**Results for crystals of two elements: band gaps**

For 10 crystals of two elements, the band gaps were calculated with PBEsol+D3(BJ) using GPAW 26.7.0, and the results are gathered in the following table. The calculations start from crystal structures that had already been relaxed with r2SCAN. It should be kept in mind that the mean atomic mass is determined by the formula and is not an outcome of the calculations.

```
crystal,structure,band gap (eV),mean atomic mass (u)
BiSb,P4/mmm,0.00,165.37
HgTe,P6_422,0.00,164.09
AgSn,CsCl type,0.00,113.29
InAg,CsCl type,0.00,111.34
B2Te5,I4/m,0.82,94.23
SnSe2,C222_1,0.85,92.22
GeSe2,C222_1,1.12,76.86
Na3Bi,Fm-3m,0.00,69.49
SiGe7,Amm2,0.18,67.06
SiSe2,C222_1,1.90,62.01
```

The band gap and the mean atomic mass tend to run in opposite directions here: a larger band gap usually goes together with a lower mean atomic mass. The comparison between B2Te5 and Na3Bi does not fit this picture. The band gap of B2Te5 is 0.82 eV, larger than the 0.00 eV of Na3Bi, but the mean atomic mass of B2Te5 is higher, at 94.23 u compared with 69.49 u. Likewise, SnSe2 has a larger band gap than SiGe7, with 0.85 eV as opposed to 0.18 eV, but its mean atomic mass is higher: 92.22 u for SnSe2 and 67.06 u for SiGe7. A steady decline in the band gap is found along SiSe2 1.90 eV, GeSe2 1.12 eV, SnSe2 0.85 eV, where one element is exchanged for the next one down its group. Averaging the band gap separately gives 1.29 eV for the 3 crystals that contain selenium and 0.14 eV for the rest of the table.